### Results for crystals of space group R3m: band gap, density, formation energy and volume per atom

For 12 crystals of space group R3m, the table gives the band gap, density, formation energy and volume per atom. The values come from calculations with r2SCAN, carried out in the unnamed plane-wave code.

```
crystal     band gap (eV)  density (g/cm³)  formation energy (eV/atom)  volume per atom (Å³)
HfTi3CN3            0.000              7.6                     −1.7116                  10.2
Zr2HfNb2N5          0.000              9.0                     −1.6115                  11.4
Ti2AlC              0.000              4.0                     −0.8030                  13.9
Al4HgAs4Se          1.516              4.8                     −0.5654                  23.9
ZnCdTe2             1.218              5.6                     −0.5446                  31.8
ZnPbTeSe            1.075              5.9                     −0.4857                  33.9
Al5Sb2P3            0.483              3.3                     −0.4711                  23.9
Ga2In2As3P          0.390              5.2                     −0.3993                  24.9
Al2GaInBP5          0.421              3.4                     −0.3616                  19.7
CoNiPtSi3           0.000              8.2                     −0.3261                  13.5
ZrTiSi              0.000              4.7                     −0.2875                  19.6
ZnSnSbAs            0.147              5.6                     −0.1452                  28.3
```

Averaged over the 3 crystals that contain titanium, the band gap is 0.000 eV. For the remaining crystals the mean is 0.583 eV. Crystals with a larger band gap tend to have a larger volume per atom as well. Compare Al4HgAs4Se with ZnSnSbAs. The band gap is 1.516 eV for Al4HgAs4Se and 0.147 eV for ZnSnSbAs. The volume per atom, however, is 23.9 Å³ for Al4HgAs4Se and 28.3 Å³ for ZnSnSbAs, so it is smaller for Al4HgAs4Se.